What this table holds is the band gap and mean nearest-neighbour distance of 11 sheets that contain bromine. None of it is measured: every value comes from WC calculations run in SIESTA 5.4.2.

```
crystal    band gap (eV)  mean nearest-neighbour distance (Å)
BiBr3              2.971                               2.8916
Bi2Br5Cl           3.006                               2.8375
CdHgBr4            2.570                               2.7911
Bi2BrCl5           3.225                               2.7611
NiIBr              0.294                               2.6024
FeBr2              0.000                               2.5894
Hg2PBr             0.000                               2.5716
Mg2PBr             0.991                               2.5156
V2Br3Cl3           0.000                               2.4251
Zn2PBr             0.639                               2.3700
V2Br3Cl2F          0.000                               2.2668
```

The mean nearest-neighbour distance and the band gap go the same way on the whole, in that the larger the one, the larger the other, as a rule rather than without fail. The tendency does not hold for every pair. FeBr2 has the larger mean nearest-neighbour distance (2.5894 Å against 2.3700 Å for Zn2PBr), yet its band gap of 0.000 eV is smaller than that of Zn2PBr, at 0.639 eV.